For 13 point defects in crystals that contain tin, the table shows the distance to the site's neighbours and change in volume per atom. These were obtained from PET-OMAD-S calculations in UPET 0.3.1.

```json
[
  {"crystal": "KSnO3", "crystal structure": "P4mm", "defect": "25% Pb", "mean distance to neighbours (Å)": 2.1256, "change in volume (%)": 2.38},
  {"crystal": "LiAuSn", "crystal structure": "P6_3/mmc", "defect": "16.7% Cd", "mean distance to neighbours (Å)": 3.0425, "change in volume (%)": 2.30},
  {"crystal": "GaCuSn2O6", "crystal structure": "R3", "defect": "Hg-doped, cell of 40 atoms", "mean distance to neighbours (Å)": 2.3668, "change in volume (%)": 2.19},
  {"crystal": "Cu2AuPd6Sn3", "crystal structure": "Pmmm", "defect": "25% Ga", "mean distance to neighbours (Å)": 2.8083, "change in volume (%)": 1.43},
  {"crystal": "Li4InAgSn2", "crystal structure": "R-3m", "defect": "Hg-doped, cell of 32 atoms", "mean distance to neighbours (Å)": 2.8388, "change in volume (%)": 1.17},
  {"crystal": "Si3Sn", "crystal structure": "C2/m", "defect": "Bi-doped, cell of 32 atoms", "mean distance to neighbours (Å)": 2.7189, "change in volume (%)": 0.79},
  {"crystal": "Ti2Sn", "crystal structure": "P6_3/mmc", "defect": "Sb-doped, cell of 36 atoms", "mean distance to neighbours (Å)": 2.8956, "change in volume (%)": -0.07},
  {"crystal": "Si3Ge2Sn", "crystal structure": "P3m1", "defect": "O-doped, cell of 24 atoms", "mean distance to neighbours (Å)": 2.5773, "change in volume (%)": -0.08},
  {"crystal": "Ti2Ga2GeSn", "crystal structure": "P4mm", "defect": "Cd-doped, cell of 24 atoms", "mean distance to neighbours (Å)": 2.8140, "change in volume (%)": -0.58},
  {"crystal": "SiGe4Sn3", "crystal structure": "P-43m", "defect": "Al-doped, cell of 32 atoms", "mean distance to neighbours (Å)": 2.4788, "change in volume (%)": -1.37},
  {"crystal": "NbSnS2", "crystal structure": "P6_3/mmc", "defect": "Al-doped, cell of 32 atoms", "mean distance to neighbours (Å)": 2.6236, "change in volume (%)": -1.56},
  {"crystal": "Au5Sn", "crystal structure": "R32", "defect": "Rh-doped, cell of 24 atoms", "mean distance to neighbours (Å)": 2.8615, "change in volume (%)": -2.17},
  {"crystal": "Si7GeSn2", "crystal structure": "Cm", "defect": "7.14% B", "mean distance to neighbours (Å)": 2.1544, "change in volume (%)": -4.41}
]
```

No clear link between the distance to the site's neighbours and the change in volume per atom can be seen here. The change in volume per atom is largest for KSnO3 with 25% Pb, with 2.38 %. It is smallest for Si7GeSn2 with 7.14% B, with −4.41 %. The distance to the site's neighbours is almost equal for KSnO3 with 25% Pb (2.1256 Å) and Si7GeSn2 with 7.14% B (2.1544 Å). The change in volume per atom, however, is 2.38 % for KSnO3 with 25% Pb and −4.41 % for Si7GeSn2 with 7.14% B.